## Computed lattice parameter c, elastic constant C11 and elastic constant C13 for a set of crystals of space group P-62m that contain germanium

Calculated values of the lattice parameter c, elastic constant C11 and elastic constant C13 are presented for 15 crystals of space group P-62m that contain germanium. The calculations were carried out with the unnamed plane-wave code at the PBEsol level.

<table>
<tr><th>crystal</th><th>c (Å)</th><th>C11 (GPa)</th><th>C13 (GPa)</th></tr>
<tr><td>TiRuGe</td><td>3.57</td><td>332</td><td>157.4</td></tr>
<tr><td>Fe6Ge2C</td><td>2.89</td><td>307</td><td>170.1</td></tr>
<tr><td>TiWGe</td><td>3.27</td><td>301</td><td>143.5</td></tr>
<tr><td>TiTaGe</td><td>3.56</td><td>290</td><td>141.8</td></tr>
<tr><td>Ti3Nb3SiGe2</td><td>3.57</td><td>289</td><td>128.6</td></tr>
<tr><td>W6Si2Ge</td><td>3.06</td><td>279</td><td>240.9</td></tr>
<tr><td>TiNbGe</td><td>3.56</td><td>278</td><td>132.2</td></tr>
<tr><td>TiNiGe</td><td>3.67</td><td>272</td><td>133.9</td></tr>
<tr><td>GaFe6Ge2</td><td>2.69</td><td>256</td><td>148.8</td></tr>
<tr><td>ZrTiGe</td><td>3.69</td><td>255</td><td>104.3</td></tr>
<tr><td>AlFe6Ge2</td><td>2.66</td><td>251</td><td>138.9</td></tr>
<tr><td>TiVGe</td><td>3.32</td><td>243</td><td>116.6</td></tr>
<tr><td>ScNiGe</td><td>3.91</td><td>221</td><td>102.8</td></tr>
<tr><td>Zr6GeBi2</td><td>3.94</td><td>189</td><td>77.2</td></tr>
<tr><td>YAgGe</td><td>4.18</td><td>162</td><td>68.5</td></tr>
</table>

- In broad terms, the elastic constant C11 tends to be higher where the elastic constant C13 is higher.
- Comparing GaFe6Ge2 with Ti3Nb3SiGe2 illustrates a departure from the trend. With an elastic constant C13 of 148.8 GPa against 128.6 GPa, GaFe6Ge2 might be expected to follow the pattern, yet its elastic constant C11 of 256 GPa is lower than the 289 GPa found for Ti3Nb3SiGe2.
- A second counter-example is provided by W6Si2Ge and TiWGe, where W6Si2Ge has the higher elastic constant C13 (240.9 GPa and 143.5 GPa, respectively) but its elastic constant C11 is lower (279 GPa and 301 GPa, respectively).
- Of the crystals considered, TiRuGe has the highest elastic constant C11, at 332 GPa, whereas YAgGe has the lowest, at 162 GPa.
- The elastic constant C11 grows consistently through TiVGe 243 GPa, TiNbGe 278 GPa, TiTaGe 290 GPa, a sequence in which only one element changes, down a single group.
- Averaged over the 8 crystals that contain titanium, the elastic constant C11 is 282 GPa. For the other crystals the mean is 238 GPa.